We calculated the elastic constant C33, elastic constant C44 and mean nearest-neighbour distance of 16 crystals of space group R3m with PET-MAD-S 1.6, using UPET, and collected the results in this table.

```
crystal      C33 (GPa)  C44 (GPa)  mean nearest-neighbour distance (Å)
MgPb3Te2Se2         62      29.42                                 3.04
GeSn6Pb9            61      12.21                                 2.87
ZnCd4Te5            70      10.87                                 2.78
AlGa5InSb7          95      23.44                                 2.67
In4Sb2AsP           95      20.01                                 2.66
Ge5Pb3              68      10.32                                 2.63
Ga7Sb5As2          112      29.89                                 2.57
In5AsP4            116      24.88                                 2.56
ZnGeAsP            122      34.06                                 2.34
TiNbSiC            354     116.54                                 2.28
YSc2AlN4           426     137.64                                 2.22
NbVSiC             327     106.60                                 2.22
TiTa3C3            433     112.60                                 2.17
Al2GaB2P5          252      60.99                                 2.13
TiMoN2             442      15.54                                 1.95
B2PN               628     177.36                                 1.69
```

On the whole, a higher elastic constant C33 goes along with a smaller mean nearest-neighbour distance in this table. Not every pair fits. The elastic constant C33 of YSc2AlN4 is higher than that of Al2GaB2P5 (426 GPa against 252 GPa), and still the mean nearest-neighbour distance of YSc2AlN4 is larger (2.22 Å against 2.13 Å). MgPb3Te2Se2 comes out on top for mean nearest-neighbour distance with 3.04 Å, while B2PN sits at the bottom with 1.69 Å.